Listed here are 16 single layers with their mean nearest-neighbour distance and work function, all calculated with rev-vdW-DF2 using CP2K.

```json
[
  {"crystal": "TiS2", "mean nearest-neighbour distance (Å)": 2.4228, "work function (eV)": 6.0},
  {"crystal": "TaSbSe4", "mean nearest-neighbour distance (Å)": 2.6346, "work function (eV)": 5.6},
  {"crystal": "NbS2", "mean nearest-neighbour distance (Å)": 2.4900, "work function (eV)": 6.3},
  {"crystal": "NaC12", "mean nearest-neighbour distance (Å)": 1.5874, "work function (eV)": 3.8},
  {"crystal": "ZrMoSe4", "mean nearest-neighbour distance (Å)": 2.6070, "work function (eV)": 5.8},
  {"crystal": "HfNbS4", "mean nearest-neighbour distance (Å)": 2.5048, "work function (eV)": 5.7},
  {"crystal": "Nb2WMoSe8", "mean nearest-neighbour distance (Å)": 2.5698, "work function (eV)": 5.6},
  {"crystal": "V2ReMoS8", "mean nearest-neighbour distance (Å)": 2.3640, "work function (eV)": 6.0},
  {"crystal": "TaBiSe4", "mean nearest-neighbour distance (Å)": 2.6484, "work function (eV)": 5.7},
  {"crystal": "PtS", "mean nearest-neighbour distance (Å)": 2.3334, "work function (eV)": 5.3},
  {"crystal": "WAsBr", "mean nearest-neighbour distance (Å)": 2.6211, "work function (eV)": 4.5},
  {"crystal": "Hf3TiTe8", "mean nearest-neighbour distance (Å)": 2.8525, "work function (eV)": 5.0},
  {"crystal": "ReWSe4", "mean nearest-neighbour distance (Å)": 2.5332, "work function (eV)": 4.4},
  {"crystal": "SnTe2", "mean nearest-neighbour distance (Å)": 3.0030, "work function (eV)": 5.1},
  {"crystal": "ReMo3S8", "mean nearest-neighbour distance (Å)": 2.4073, "work function (eV)": 4.6},
  {"crystal": "WSnS4", "mean nearest-neighbour distance (Å)": 2.4562, "work function (eV)": 6.1}
]
```

Of the crystals listed, SnTe2 has the largest mean nearest-neighbour distance (3.0030 Å) and NaC12 the smallest mean nearest-neighbour distance (1.5874 Å). There is no evident connection here between mean nearest-neighbour distance and work function. The mean nearest-neighbour distance of HfNbS4, 2.5048 Å, is close to that of ReWSe4, 2.5332 Å. Their work functions, however, are 5.7 eV and 4.4 eV.